The following table gives the ionisation energy, minimum direct gap and electron affinity of 11 films that contain silicon, as calculated in GPAW with HSE06@PBE. Structural relaxation was done in advance with PBE, and these calculations start from the relaxed structures.

| crystal | crystal structure | film | ionisation energy (eV) | minimum direct gap (eV) | electron affinity (eV) |
|---|---|---|---|---|---|
| MgSiO3(100) | C2/m | 18.8 Å | 9.103 | 6.40 | 2.85 |
| TaSi2BiO8(100) | I-4m2 | 6.9 Å | 7.578 | 4.24 | 3.34 |
| SiGeO4(100) | Cmmm | 9.2 Å | 9.207 | 4.22 | 4.99 |
| Si2SeO3(0001) | – | 7 Å, Se at the surface | 7.141 | 3.45 | 3.70 |
| SiGeN2O(010) | Cc | 5.7 Å | 7.248 | 3.34 | 3.97 |
| SnSiO4(010) | Cmmm | 13.0 Å | 8.619 | 3.15 | 5.55 |
| Si5Sn(11-20) | P3m1 | 4.0 Å, H-capped | 5.506 | 2.74 | 2.76 |
| Si4GeSn(100) | Imm2 | 4.0 Å, H-capped | 5.169 | 2.26 | 2.91 |
| SiGe3(11-20) | R3m | 12.0 Å, H-capped | 4.716 | 1.50 | 3.34 |
| ZrSiC2(10-10) | P6_3mc | 8.8 Å | 4.643 | 1.34 | 3.39 |
| SiPbC2(11-20) | P3m1 | 6.8 Å | 5.188 | 0.83 | 4.42 |

The ionisation energy and the minimum direct gap mostly move in the same direction. A crystal with a higher ionisation energy usually also has a larger minimum direct gap. One exception: SnSiO4(010) has a higher ionisation energy than Si2SeO3(0001) (8.619 eV against 7.141 eV), while the minimum direct gap of SnSiO4(010) is smaller (3.15 eV against 3.45 eV). Splitting the table by whether the crystals contain oxygen gives 6 crystals with a mean ionisation energy of 8.149 eV, and a mean of 5.044 eV for the rest.